## Calculated longitudinal speed of sound, maximum zone-centre phonon frequency without LO shift and band gap of crystals of three elements

Each row is one of 18 crystals of three elements. The columns give the longitudinal speed of sound, maximum zone-centre phonon frequency without LO shift and band gap. These were calculated in VASP 6.6.1 with r2SCAN.

```
crystal                    longitudinal speed of sound (km/s)  max. phonon at Γ, no LO shift (cm⁻¹)  band gap (eV)
InNiBi (half-Heusler)                                   3.514                                 141.0            0.0
ThRu2Ge2 (I4/mmm)                                       5.039                                 285.4            0.0
InSbTe2 (R-3m)                                          3.242                                 123.8            0.0
ZrMoSi (Pnma)                                           6.843                                 400.6            0.0
NiPt2Sn (P4/mmm)                                        4.509                                 194.6            0.0
ZrHfC2 (P4/mmm)                                         7.136                                 569.1            0.0
Si6GeSn (R3m)                                           6.925                                 482.4            0.4
Cd2TeS (R3m)                                            3.463                                 256.8            0.5
TaAlFe2 (Heusler)                                       6.576                                 348.5            0.7
InAgS2 (I-42d)                                          4.045                                 323.1            0.8
NbCoSi (half-Heusler)                                   7.309                                 335.7            1.1
SrSnO3 (cubic perovskite)                               6.937                                 702.9            2.1
HfGeO4 (P-42_1m)                                        7.061                                 835.7            3.2
GaBN2 (P-4m2)                                           9.780                                 944.1            3.6
CsCdF3 (cubic perovskite)                               4.331                                 385.6            4.1
RbBrO3 (R3m)                                            3.300                                 792.9            4.3
SrHfO3 (cubic perovskite)                               6.582                                 594.8            4.3
BaSiF6 (R-3m)                                           4.829                                 725.8            8.8
```

- The largest value of the maximum zone-centre phonon frequency without LO shift is 944.1 cm⁻¹, for GaBN2. The smallest is 123.8 cm⁻¹, for InSbTe2.
- Crystals with a larger band gap mostly have a higher maximum zone-centre phonon frequency without LO shift.
- The tendency does not hold for InAgS2 and ZrHfC2. The band gap of InAgS2 is larger (0.8 eV, against 0.0 eV for ZrHfC2). Its maximum zone-centre phonon frequency without LO shift is lower (323.1 cm⁻¹, against 569.1 cm⁻¹).
- Cd2TeS and ZrMoSi are another exception. Cd2TeS has the larger band gap (0.5 eV against 0.0 eV), but its maximum zone-centre phonon frequency without LO shift is lower: 256.8 cm⁻¹ against 400.6 cm⁻¹.